Using PBEsol in the unnamed code, the maximum atomic spin moment, gap between filled and empty levels and defect formation energy were calculated for 7 point defects in crystals that contain titanium, and the results are tabulated below.

```
crystal      crystal structure                                               defect  max. spin moment of an atom (μB)  gap between filled and empty levels (eV)  defect formation energy (eV)
Ca2Ti2MnO8                C2/m                     F interstitial, cell of 27 atoms                             2.105                                     0.000                         −0.56
Ba4Ti2PtO10               Cmce                         Ti vacancy, cell of 33 atoms                             0.619                                     0.000                         12.81
BaSr2Ti3O9               P-3m1           Ti vacancy (site 1 of 2), cell of 29 atoms                             0.529                                     0.000                         15.34
Zr2HfTiO8                 C222                         Zr vacancy, cell of 35 atoms                             0.727                                     0.051                         17.05
ZrHf2TiO8                  I-4                         Ti vacancy, cell of 47 atoms                             0.584                                     0.089                         15.41
HfTiO4                  Pmc2_1                    Hf interstitial, cell of 25 atoms                             0.091                                     0.098                          1.06
TiSiN2O                     Cc  N vacancy (next to 2 Si and 1 Ti), cell of 29 atoms                             0.248                                     0.170                          4.35
```

Where the maximum atomic spin moment is larger, the gap between filled and empty levels is mostly smaller. For the Zr vacancy in Zr2HfTiO8 and the Ti vacancy in BaSr2Ti3O9 the order is different: the Zr vacancy in Zr2HfTiO8 has the larger maximum atomic spin moment (0.727 μB versus 0.529 μB), while its gap between filled and empty levels (0.051 eV) is larger than that of the Ti vacancy in BaSr2Ti3O9 (0.000 eV).